**Distance to the site's neighbours and change in volume per atom, point defects in crystals that contain phosphorus**

The table below holds distance to the site's neighbours and change in volume per atom for 8 point defects in crystals that contain phosphorus. All values were calculated with SevenNet-0+D3(BJ) using SevenNet.

```
crystal    crystal structure                                                               defect  mean distance to neighbours (Å)  change in volume (%)
Cu2PHO5                 Pnnm                                            N-doped, cell of 36 atoms                           1.6296                   0.4
Ga5InP6                 Pmm2                                           Zn-doped, cell of 24 atoms                           2.3603                   0.2
GaAlP2                   R3m  S-doped, −2.4% biaxial strain in the (0001) plane, cell of 32 atoms                           2.3699                  -0.2
Ga2SbP                 P-4m2                                                             12.5% Ge                           2.4150                   0.5
Ga7InP8                I-4m2                                           Ge-doped, cell of 32 atoms                           2.4375                   0.8
Nb6AsP5                   C2                                                             8.33% Ti                           2.5128                  -0.4
Ga2InAs2P               P3m1                                                                25% S                           2.5739                  -1.3
Ga6AsP5                   R3                                           Pb-doped, cell of 24 atoms                           2.6492                   3.7
```

Range of change in volume per atom: from -1.3 % for Ga2InAs2P with 25% S to 3.7 % for Pb-doped Ga6AsP5. No clear relation between distance to the site's neighbours and change in volume per atom in this table.